# Table of band gaps for crystals of space group Fd-3m

Here we collect calculated band gaps for 6 crystals of space group Fd-3m. The calculations used GLLB-SC and were run in GPAW. The crystal structures had been relaxed with PBEsol before these calculations. Unlike the other columns, the mean atomic mass follows from the chemical formula and needs no calculation.

<table>
<tr><th>crystal</th><th>band gap (eV)</th><th>mean atomic mass (u)</th></tr>
<tr><td>SiO2</td><td>10.0</td><td>20</td></tr>
<tr><td>CO2</td><td>6.8</td><td>15</td></tr>
<tr><td>Y2Hf2O7</td><td>6.1</td><td>59</td></tr>
<tr><td>GeO2</td><td>5.5</td><td>35</td></tr>
<tr><td>SnO2</td><td>4.6</td><td>50</td></tr>
<tr><td>Hf3N4</td><td>2.4</td><td>84</td></tr>
</table>

The mean atomic mass and the band gap tend to move in opposite directions here: a higher mean atomic mass usually comes with a smaller band gap. The trend does not hold for SiO2 and CO2. The mean atomic mass is 20 u for SiO2 and 15 u for CO2, while the band gap is 10.0 eV and 6.8 eV respectively, so the band gap of SiO2 is larger. For CO2 6.8 eV, SiO2 10.0 eV, GeO2 5.5 eV, SnO2 4.6 eV, where one element moves down its group and the rest is unchanged, the band gap neither increases nor decreases consistently. The band gap is largest for SiO2 (10.0 eV) and smallest for Hf3N4 (2.4 eV).